### Computed work function, density of states near the Fermi level and surface energy in films that contain silicon

Calculations with r2SCAN, performed in the unnamed plane-wave code, provide the work function, density of states near the Fermi level and surface energy of the 9 films that contain silicon gathered in the following table.

```
crystal           crystal structure    film  work function (eV)  DOS within 0.2 eV of the Fermi level (states/eV per atom)  surface energy (J/m²)
PtSi(100)                      Pnma  13.9 Å                 5.1                                                        0.3                   1.59
Cu2SiTe3(100)                  Imm2   8.4 Å                 4.9                                                        0.2                   0.31
Si3Ge4C(11-20)                  R3m   9.4 Å                 4.8                                                        0.2                   0.78
W2SiGe(11-20)                 P-6m2   9.4 Å                 4.6                                                        0.5                   2.27
TiRu2Si(110)                Heusler   6.3 Å                 4.4                                                        0.6                   2.69
NbSi2(100)                   I4/mmm   6.6 Å                 4.4                                                        0.4                   2.34
YNbBe2Si2(11-20)              P-3m1   5.6 Å                 4.3                                                        0.5                   1.81
WMoSi4(100)                    Cmmm   4.5 Å                 4.2                                                        0.6                   2.33
ZrSi(100)                      Pnma  13.9 Å                 2.6                                                        0.5                   2.46
```

In most cases, a crystal with a higher density of states near the Fermi level than another has a smaller work function. Among the departures from this tendency is TiRu2Si(110). Its density of states near the Fermi level of 0.6 states/eV per atom exceeds the 0.5 states/eV per atom of ZrSi(100), whereas its work function (4.4 eV) is larger than the 2.6 eV found for ZrSi(100). Of all entries, PtSi(100) shows the largest work function and ZrSi(100) the smallest.